We ran PBEsol+D3(BJ) calculations in GPAW for 7 films that contain germanium. The table shows the resulting ionisation energy, electron affinity and band gap. All crystal structures had been relaxed with r2SCAN before these calculations.

| crystal | crystal structure | film | ionisation energy (eV) | electron affinity (eV) | band gap (eV) |
|---|---|---|---|---|---|
| GeO2(100) | rutile | 8.9 Å | 8.216 | 6.1 | 2.14 |
| Ge2SnN4(010) | P2_1/m | 8.0 Å | 5.794 | 5.5 | 0.25 |
| CdGeAs2(110) | I-42d | 6.3 Å | 5.118 | 4.6 | 0.50 |
| Ge3Sn(11-20) | P3m1 | 8.3 Å, H-capped | 4.603 | 3.5 | 1.10 |
| Ge2Sn(100) | C2/m | 6.3 Å, H-capped | 4.503 | 3.6 | 0.86 |
| GePb2C(11-20) | R3m | 4.0 Å | 4.483 | 4.0 | 0.50 |
| Mg2Ge(111) | antifluorite | 7.4 Å | 3.407 | 2.8 | 0.65 |

Across the table, the band gap ranges from 0.25 eV for Ge2SnN4(010) to 2.14 eV for GeO2(100). We see no clear link between the electron affinity and the band gap here.